Density of states near the Fermi level, maximum zone-centre phonon frequency without LO shift, minimum optical phonon frequency and Fermi velocity across a set of crystals of space group P4/mmm

We start from 13 crystals of space group P4/mmm. For each of them the table gives the density of states near the Fermi level, maximum zone-centre phonon frequency without LO shift, minimum optical phonon frequency and Fermi velocity, calculated at the r2SCAN level with the unnamed code.

```
crystal  DOS within 0.2 eV of the Fermi level (states/eV per atom)  max. phonon at Γ, no LO shift (cm⁻¹)  min. optical phonon at Γ (cm⁻¹)  mean Fermi velocity (×10⁵ m/s)
ZnAg                                                         0.233                                 157.0                           152.24                            15.1
InCu2Au                                                      0.256                                 185.7                            56.81                            12.0
ZnCdPt2                                                      0.218                                 208.6                            73.03                            11.1
HfTaC2                                                       0.251                                 628.2                           159.77                             8.5
ZrHfCO                                                       0.347                                 537.5                           161.31                             7.8
Al2CuRh                                                      0.280                                 375.6                           136.04                             7.4
ZrSiN2                                                       0.400                                 522.2                          -417.10                             7.4
Al3Co                                                        0.396                                 326.9                           117.59                             6.3
FeCoPt2                                                      0.431                                 230.1                            89.19                             5.6
AgIr2W                                                       0.735                                 188.7                            97.26                             5.5
TaRhRu2                                                      0.919                                 215.9                           126.43                             4.9
TiAlC2                                                       0.518                                 605.4                           239.16                             4.4
TiAlW2                                                       0.612                                 358.7                           131.54                             4.4
```

Compare the Fermi velocity with the density of states near the Fermi level: where the first is higher, the second is usually lower. The tendency does not hold for AgIr2W and TiAlC2. The Fermi velocity of AgIr2W is higher, 5.5 ×10⁵ m/s against 4.4 ×10⁵ m/s, but its density of states near the Fermi level, 0.735 states/eV per atom, is higher than that of TiAlC2, 0.518 states/eV per atom. The density of states near the Fermi level ranges from 0.218 states/eV per atom for ZnCdPt2 to 0.919 states/eV per atom for TaRhRu2. A frequency printed with a minus sign in this table is not a real negative frequency. It marks an imaginary one, and that is the sign that the structure is unstable in this form.